Listed are 9 crystals that contain aluminium with their minimum direct gap, elastic constant C33, elastic constant C12 and volume per atom, all calculated with LDA as implemented in VASP.

| crystal | minimum direct gap (eV) | C33 (GPa) | C12 (GPa) | volume per atom (Å³) |
|---|---|---|---|---|
| AlTlSe2 (I4/mcm) | 0.20 | 105.12 | 24 | 24.334 |
| Al2SbAs (R3m) | 0.43 | 125.06 | 40 | 25.552 |
| YAlN2 (P-6m2) | 0.54 | 319.58 | 181 | 13.528 |
| Al2InSb3 (I-4m2) | 0.84 | 76.12 | 24 | 30.333 |
| Al3InSb4 (P-4m2) | 0.99 | 77.97 | 25 | 29.929 |
| Al2InP3 (I-4m2) | 1.66 | 117.18 | 38 | 21.589 |
| AlH3 (R-3c) | 2.52 | 129.72 | -6 | 7.773 |
| AlCuO2 (P6_3/mmc) | 2.57 | 635.21 | 82 | 9.656 |
| ScZnAlO4 (R3m) | 3.33 | 327.47 | 152 | 10.498 |

YAlN2 has the highest elastic constant C12 in the table (181 GPa), and AlH3 has the lowest elastic constant C12 (-6 GPa). As a rule, though not strictly, elastic constants C33 and elastic constants C12 rise together in this table. AlH3 and Al3InSb4 go against this tendency: AlH3 has the higher elastic constant C33 (129.72 GPa against 77.97 GPa), yet its elastic constant C12 is lower (-6 GPa against 25 GPa). Another counterexample comes from AlCuO2, whose elastic constant C33 (635.21 GPa) is higher than that of YAlN2 (319.58 GPa). Its elastic constant C12, however, is lower, at 82 GPa versus 181 GPa for YAlN2.